### A survey of band gaps in crystals that contain phosphorus

Here we compare 17 crystals that contain phosphorus in terms of their band gaps. The values were computed with LDA, using Quantum ESPRESSO. All structures were first relaxed with PBEsol and then used as they were. It should be kept in mind that the mean atomic mass follows from the formula alone and is not a computed result.

<table>
<tr><th>crystal</th><th>structure</th><th>mean atomic mass (u)</th><th>band gap (eV)</th></tr>
<tr><td>AlB3P4</td><td>P-43m</td><td>22.91</td><td>0.84</td></tr>
<tr><td>KPH2SO3</td><td>Cm</td><td>19.02</td><td>4.41</td></tr>
<tr><td>MnCoP4</td><td>P2/m</td><td>39.63</td><td>0.00</td></tr>
<tr><td>RbAg2PS4</td><td>I-42m</td><td>57.55</td><td>1.02</td></tr>
<tr><td>In3AuP4</td><td>Pmmm</td><td>83.17</td><td>0.00</td></tr>
<tr><td>NaLaZn2Cd2P4</td><td>Pm</td><td>64.14</td><td>0.66</td></tr>
<tr><td>GaIn2As2P</td><td>Imm2</td><td>80.03</td><td>0.00</td></tr>
<tr><td>AlP</td><td>zinc blende</td><td>28.98</td><td>1.45</td></tr>
<tr><td>AlInSbP</td><td>R3m</td><td>73.63</td><td>0.00</td></tr>
<tr><td>ZnAuP3</td><td>C2/m</td><td>71.05</td><td>0.00</td></tr>
<tr><td>Al2B3P5</td><td>Cm</td><td>24.13</td><td>0.45</td></tr>
<tr><td>MnCoAs2P2</td><td>P2</td><td>54.28</td><td>0.00</td></tr>
<tr><td>AlGa4As4P</td><td>I-4m2</td><td>63.65</td><td>0.76</td></tr>
<tr><td>In4Sb3P</td><td>P3m1</td><td>106.94</td><td>0.00</td></tr>
<tr><td>AlGa2SbP2</td><td>Cm</td><td>58.36</td><td>0.69</td></tr>
<tr><td>B3AsP2</td><td>I-4m2</td><td>28.22</td><td>1.01</td></tr>
<tr><td>Al8As5P3</td><td>R3m</td><td>42.71</td><td>1.19</td></tr>
</table>

- The band gap and the mean atomic mass broadly run against each other: where the band gap is larger, the mean atomic mass is usually lower.
- Compare RbAg2PS4 with Al2B3P5. Although RbAg2PS4 has the larger band gap (1.02 eV versus 0.45 eV), its mean atomic mass of 57.55 u is higher than that of Al2B3P5, which is 24.13 u.
- For the 4 crystals that contain indium, the band gap averages 0.00 eV. The other crystals in the table average 0.96 eV.

It should be kept in mind that some of these crystals exist only on paper. The calculations do not show whether each of them can actually be made.